For 10 crystals that contain calcium I calculated the minimum direct gap and volume per atom with PBEsol, using Quantum ESPRESSO 7.5, and the following table sets out the results.

```
crystal     structure  minimum direct gap (eV)  volume per atom (Å³)
Ca2ZrTiO6       Fm-3m                     2.48                 12.50
CsCaHfNbO6      F-43m                     2.49                 13.64
CaWO4          I4_1/a                     4.02                 12.77
CaCr2O4      I4_1/amd                     1.45                 10.85
CaPb3Se2S2       R-3m                     0.61                 26.34
CaGeO3           R-3c                     2.90                 14.17
CaZnF4           Cmmm                     4.95                 13.51
CaSiO3           R-3c                     3.77                 13.58
Ca2HfPtO6        C2/m                     1.57                 11.79
Ca2BiCl          P3m1                     0.98                 34.12
```

In this set, the volume per atom and the minimum direct gap appear to vary independently of each other. Splitting the table into the 7 crystals that contain oxygen and the rest, I find mean values of volume per atom of 12.76 Å³ and 24.66 Å³.